# Net spin moment per atom and volume per atom of crystals of space group I4/mcm

For 10 crystals of space group I4/mcm, the table gives the net spin moment per atom and volume per atom, as calculated with PBE in VASP 6.6.1.

```
crystal   net moment per atom (μB)  volume per atom (Å³)
VFe4PC2                      0.489                  9.44
Mn5B2P                       1.014                  9.73
Mn2CrSiC                     0.300                 10.72
LaMn9P4                      0.104                 12.26
Ti5NiAs2                     0.000                 15.36
Nb9Ni4Ge                     0.000                 15.87
AlGa4Ni                      0.000                 16.17
Ti4CrBi2                     0.000                 20.31
CdCoSn4                      0.058                 23.02
Ca5Ni2Sb                     0.000                 27.11
```

Mean net spin moment per atom: 0.536 μB for the 3 crystals that contain phosphorus, 0.051 μB for the rest. Crystals with a larger volume per atom mostly have a smaller net spin moment per atom. Counterexample: CdCoSn4 and Ti5NiAs2. Volume per atom: 23.02 Å³ and 15.36 Å³. Net spin moment per atom: 0.058 μB and 0.000 μB. So CdCoSn4 has the larger volume per atom and yet the larger net spin moment per atom.